This entry records the density of states near the Fermi level and distance to the site's neighbours of 6 vanadium-doped crystals. The values came from PBEsol calculations run in the unnamed plane-wave code.

| crystal | crystal structure | defect | DOS within 0.4 eV of the Fermi level (states/eV per atom) | mean distance to neighbours (Å) |
|---|---|---|---|---|
| TiAl3 | I4/mmm | V-doped, cell of 36 atoms | 0.438 | 2.78 |
| Au5Sn | R32 | V-doped, cell of 24 atoms | 0.422 | 2.85 |
| Au | fcc | V-doped, cell of 27 atoms | 0.416 | 2.85 |
| TaB2 | P6/mmm | V-doped, cell of 24 atoms | 0.319 | 2.38 |
| WSi2 | I4/mmm | V-doped, cell of 27 atoms | 0.312 | 2.62 |
| MoB2 | R-3m | V-doped, cell of 24 atoms | 0.311 | 2.29 |

The density of states near the Fermi level ranged from 0.311 states/eV per atom for V-doped MoB2 up to 0.438 states/eV per atom for V-doped TiAl3. The table showed a tendency for the distance to the site's neighbours to be larger in crystals whose density of states near the Fermi level was higher. Against this tendency, the distance to the site's neighbours of V-doped TiAl3 (2.78 Å) was smaller than that of V-doped Au (2.85 Å), even though V-doped TiAl3 had the higher density of states near the Fermi level (0.438 states/eV per atom against 0.416 states/eV per atom).